## Crystals of space group P31m that contain phosphorus: shear modulus, elastic constant C12 and lattice parameter a

The table we put together listed the shear modulus, elastic constant C12 and lattice parameter a of 7 crystals of space group P31m that contain phosphorus, all calculated with PET-OMat-S in UPET.

```
crystal,shear modulus (GPa),C12 (GPa),a (Å)
Al5GaP2N4,76.2,82.28,5.8811
GaB5P6,120.7,61.16,5.7432
Al6AsP2N3,57.5,55.70,6.0676
Al3Ga3As2PN3,45.8,54.17,6.2234
Al3GaB2P6,62.0,53.85,6.3085
AlGa2In3P6,37.6,46.05,7.0062
GaIn5P6,33.9,42.38,7.1919
```

There was a rough trend the other way round: a higher elastic constant C12 tended to come with a smaller lattice parameter a. One exception was Al5GaP2N4 against GaB5P6. Al5GaP2N4 had the higher elastic constant C12 (82.28 GPa against 61.16 GPa), yet its lattice parameter a was larger, 5.8811 Å against 5.7432 Å. Looking down the lattice parameter a column, GaIn5P6 came out on top with 7.1919 Å, while GaB5P6 was at the other end with 5.7432 Å. We grouped together the 3 crystals that contain nitrogen. Their lattice parameter a averaged 6.0574 Å, while the other crystals averaged 6.5625 Å.